**Calculated elastic constant C33, shear modulus, mean nearest-neighbour distance and elastic constant C11 of crystals that contain boron**

Below are 8 crystals that contain boron with their elastic constant C33, shear modulus, mean nearest-neighbour distance and elastic constant C11, all computed with r2SCAN+rVV10 using VASP.

```
crystal	structure	C33 (GPa)	shear modulus (GPa)	mean nearest-neighbour distance (Å)	C11 (GPa)
InBSbP	R3m	194	49	2.194	148
NbB2	P6/mmm	444	204	2.015	604
B2PN	P-6m2	34	47	1.680	460
BAsO4	I-4	123	45	1.507	124
BPO4	I-4	182	66	1.474	160
HfB2	P6/mmm	473	259	2.041	634
MoB2	P6/mmm	399	168	1.964	622
BN	P-6m2	42	102	1.445	934
```

A higher elastic constant C33 generally goes with a larger mean nearest-neighbour distance here, though not in every case. Not every pair fits. Although the elastic constant C33 of NbB2 is higher than that of InBSbP (444 GPa, 194 GPa), its mean nearest-neighbour distance, 2.015 Å, is smaller than the 2.194 Å of InBSbP. InBSbP has the largest mean nearest-neighbour distance in the table (2.194 Å), and BN has the smallest mean nearest-neighbour distance (1.445 Å).